The table covers 7 bismuth-doped crystals. Their maximum atomic spin moment and gap between filled and empty levels were not measured but calculated, using r2SCAN+rVV10 as implemented in the unnamed plane-wave code.

| crystal | crystal structure | defect | max. spin moment of an atom (μB) | gap between filled and empty levels (eV) |
|---|---|---|---|---|
| CuSiO3 | Pmma | Bi-doped, cell of 30 atoms | 0.718 | 0.23 |
| PtS2 | CdI2 type | Bi-doped, cell of 27 atoms | 0.099 | 0.12 |
| ZnS | wurtzite | Bi-doped, cell of 36 atoms | 0.267 | 0.00 |
| PdGeS3 | C2/m | Bi-doped, cell of 30 atoms | 0.255 | 0.26 |
| SiSn6O8 | F-43m | Bi-doped, cell of 60 atoms | 0.015 | 0.00 |
| SiO2 | I-42d | Bi-doped, cell of 48 atoms | 0.172 | 0.81 |
| SiN2 | Pa-3 | Bi-doped, cell of 48 atoms | 0.149 | 0.25 |

Across these crystals, the maximum atomic spin moment and the gap between filled and empty levels varied without any clear relation to each other. The maximum atomic spin moment was largest for Bi-doped CuSiO3 and smallest for Bi-doped SiSn6O8, with values of 0.718 μB and 0.015 μB.